Maximum shift of a host atom, defect formation energy and outward shift of the neighbours for a set of point defects in crystals that contain tellurium

Here you will find 15 point defects in crystals that contain tellurium with their maximum shift of a host atom, defect formation energy and outward shift of the neighbours, each value calculated using SevenNet-0 as implemented in SevenNet.

<table>
<tr><th>crystal</th><th>crystal structure</th><th>defect</th><th>max. shift of a host atom (Å)</th><th>defect formation energy (eV)</th><th>mean outward shift of neighbours (Å)</th></tr>
<tr><td>Zn2TeSe</td><td>P3m1</td><td>Zn vacancy (next to 1 Se and 3 Te), cell of 35 atoms</td><td>0.28</td><td>1.54</td><td>-0.2</td></tr>
<tr><td>ZnCd5Te3Se3</td><td>Cm</td><td>Se-on-Te antisite (next to 3 Cd and 1 Zn), cell of 36 atoms</td><td>0.15</td><td>-0.32</td><td>-0.1</td></tr>
<tr><td>Zn5CdTeSe5</td><td>Cm</td><td>Zn vacancy (site 3 of 5), cell of 35 atoms</td><td>0.22</td><td>2.09</td><td>-0.1</td></tr>
<tr><td>Mg2HgTe2Se</td><td>I-4m2</td><td>Mg vacancy, +2.4% biaxial strain in the (001) plane, cell of 29 atoms</td><td>0.28</td><td>2.71</td><td>-0.1</td></tr>
<tr><td>Mg3Cd3Te2S4</td><td>Pm</td><td>Te vacancy (site 1 of 2), cell of 47 atoms</td><td>0.60</td><td>1.94</td><td>-0.1</td></tr>
<tr><td>MgPb3Te2Se2</td><td>R-3m</td><td>Pb vacancy (next to 6 Te), cell of 31 atoms</td><td>0.19</td><td>0.91</td><td>-0.1</td></tr>
<tr><td>SnBiSbTe4</td><td>–</td><td>Te vacancy (next to 3 Sb and 3 Sn), sheet, cell of 27 atoms</td><td>0.19</td><td>1.16</td><td>0.0</td></tr>
<tr><td>Bi2Sb2Te2SeS3</td><td>–</td><td>Te vacancy (next to 2 Bi and 4 Sb), sheet, cell of 19 atoms</td><td>0.27</td><td>0.88</td><td>0.0</td></tr>
<tr><td>InBi2SbTe6</td><td>–</td><td>Te vacancy (next to 3 Bi, 1 In and 2 Sb), sheet, cell of 19 atoms</td><td>0.19</td><td>0.85</td><td>0.0</td></tr>
<tr><td>ScSbTe2Se</td><td>–</td><td>Te-on-Se antisite, sheet, cell of 35 atoms</td><td>0.04</td><td>0.11</td><td>0.0</td></tr>
<tr><td>Zn5TeC2</td><td>P-62m</td><td>Zn vacancy (site 2 of 2), −2% biaxial strain in the (0001) plane, cell of 23 atoms</td><td>0.41</td><td>1.34</td><td>0.1</td></tr>
<tr><td>Sn2Pb3Te4Se</td><td>R3m</td><td>Pb vacancy (site 2 of 3), cell of 29 atoms</td><td>0.16</td><td>0.81</td><td>0.1</td></tr>
<tr><td>PdTeSe</td><td>P3m1</td><td>Pd vacancy, cell of 26 atoms</td><td>0.33</td><td>1.11</td><td>0.3</td></tr>
<tr><td>NiTe2</td><td>CdI2 type</td><td>Te-on-Ni antisite, cell of 27 atoms</td><td>0.37</td><td>1.90</td><td>0.4</td></tr>
<tr><td>HfTeS</td><td>–</td><td>S vacancy, sheet, cell of 35 atoms</td><td>0.42</td><td>3.34</td><td>0.4</td></tr>
</table>

There is a general tendency for a larger maximum shift of a host atom to go with a higher defect formation energy. Do not expect it to hold for every pair. Compare the Zn vacancy in Zn5TeC2 with the Zn vacancy in Zn5CdTeSe5. The maximum shift of a host atom is 0.41 Å for the Zn vacancy in Zn5TeC2 and 0.22 Å for the Zn vacancy in Zn5CdTeSe5, so the Zn vacancy in Zn5TeC2 has the larger maximum shift of a host atom. Even so, its defect formation energy is lower: 1.34 eV against 2.09 eV.

Likewise, the Te vacancy in Bi2Sb2Te2SeS3 has a larger maximum shift of a host atom than the Te vacancy in SnBiSbTe4 (0.27 Å and 0.19 Å), while its defect formation energy of 0.88 eV is lower than the 1.16 eV found for the Te vacancy in SnBiSbTe4. Among these crystals, 3 contain sulfur. Their mean maximum shift of a host atom is 0.43 Å, while the rest have a mean maximum shift of a host atom of 0.23 Å. The largest maximum shift of a host atom in the table belongs to the Te vacancy in Mg3Cd3Te2S4, at 0.60 Å. At the other end, the Te-on-Se antisite in ScSbTe2Se has the smallest maximum shift of a host atom, at 0.04 Å.

Only neutral defects are considered, and the energies assume atoms are exchanged with the pure elements.